## Formation energy, density, effective hole mass and band gap for crystals that contain gallium

This page collects calculated formation energy, density, effective hole mass and band gap for 9 crystals that contain gallium. The calculations used PBE as implemented in VASP. With PBE, calculated band gaps usually come out smaller than in measurements.

```json
[
  {"crystal": "MgAlGaO4 (R3m)", "formation energy (eV/atom)": -2.38, "density (g/cm³)": 4.1, "hole mass (mₑ)": 0.974, "band gap (eV)": 2.77},
  {"crystal": "Ga7Te10 (R32)", "formation energy (eV/atom)": -0.33, "density (g/cm³)": 5.1, "hole mass (mₑ)": 2.206, "band gap (eV)": 0.87},
  {"crystal": "Al4Ga3As7 (R3m)", "formation energy (eV/atom)": -0.43, "density (g/cm³)": 4.2, "hole mass (mₑ)": 0.147, "band gap (eV)": 0.78},
  {"crystal": "Al3Ga4As7 (R3m)", "formation energy (eV/atom)": -0.40, "density (g/cm³)": 4.4, "hole mass (mₑ)": 0.128, "band gap (eV)": 0.60},
  {"crystal": "Al3GaSbAs3 (R3m)", "formation energy (eV/atom)": -0.35, "density (g/cm³)": 4.1, "hole mass (mₑ)": 0.146, "band gap (eV)": 0.56},
  {"crystal": "Al2Ga2SbAs3 (Fmm2)", "formation energy (eV/atom)": -0.33, "density (g/cm³)": 4.5, "hole mass (mₑ)": 0.111, "band gap (eV)": 0.55},
  {"crystal": "Ga2AsP (P2_1/m)", "formation energy (eV/atom)": -0.24, "density (g/cm³)": 4.5, "hole mass (mₑ)": 0.129, "band gap (eV)": 0.44},
  {"crystal": "GaCuSeS (Cc)", "formation energy (eV/atom)": -0.52, "density (g/cm³)": 4.9, "hole mass (mₑ)": 0.208, "band gap (eV)": 0.35},
  {"crystal": "Ga2TlP3 (I-4m2)", "formation energy (eV/atom)": -0.18, "density (g/cm³)": 5.2, "hole mass (mₑ)": 0.074, "band gap (eV)": 0.33}
]
```

The band gap is largest for MgAlGaO4 and smallest for Ga2TlP3, with values of 2.77 eV and 0.33 eV. The band gap mostly follows the effective hole mass. A crystal whose effective hole mass is larger usually also has a larger band gap. Compare GaCuSeS and Al3Ga4As7: the effective hole mass of GaCuSeS is larger (0.208 mₑ against 0.128 mₑ), while its band gap of 0.35 eV is smaller than the 0.60 eV of Al3Ga4As7.